### Density, lattice parameter b and mean nearest-neighbour distance of crystals of space group C2/m that contain tellurium

The table below lists the density, lattice parameter b and mean nearest-neighbour distance of 12 crystals of space group C2/m that contain tellurium. All values were calculated with rev-vdW-DF2 using Quantum ESPRESSO.

```
crystal,density (g/cm³),b (Å),mean nearest-neighbour distance (Å)
WMoTe4,8.6,3.5399,2.731
GeSnBi4Te8,7.3,4.4015,3.068
MoTeSe,7.2,3.4265,2.602
Tl2SnTe3,7.1,4.3635,2.995
BiSbTe2Se,6.9,4.2796,3.022
GeBiSbTe4,6.8,4.3197,2.988
AlCuSb4Te8,6.4,4.2395,2.906
PdGeTe3,6.2,3.9796,2.630
In2TeSe,6.1,4.3095,2.782
TeBr,5.2,4.1175,2.772
SiTeI2,5.0,3.5822,2.658
AlTe,4.1,4.1137,2.619
```

Among the crystals in the table, GeSnBi4Te8 has the largest lattice parameter b (4.4015 Å), and MoTeSe has the smallest lattice parameter b (3.4265 Å). If we compare the lattice parameter b with the mean nearest-neighbour distance, we see a general tendency for a larger lattice parameter b to come with a larger mean nearest-neighbour distance. We should not read too much into this tendency. For AlTe the lattice parameter b is 4.1137 Å and for WMoTe4 it is 3.5399 Å, so AlTe has the larger lattice parameter b. Its mean nearest-neighbour distance, however, is smaller, at 2.619 Å against 2.731 Å. The 3 crystals that contain bismuth have a mean lattice parameter b of 4.3336 Å, while the others average 3.9635 Å.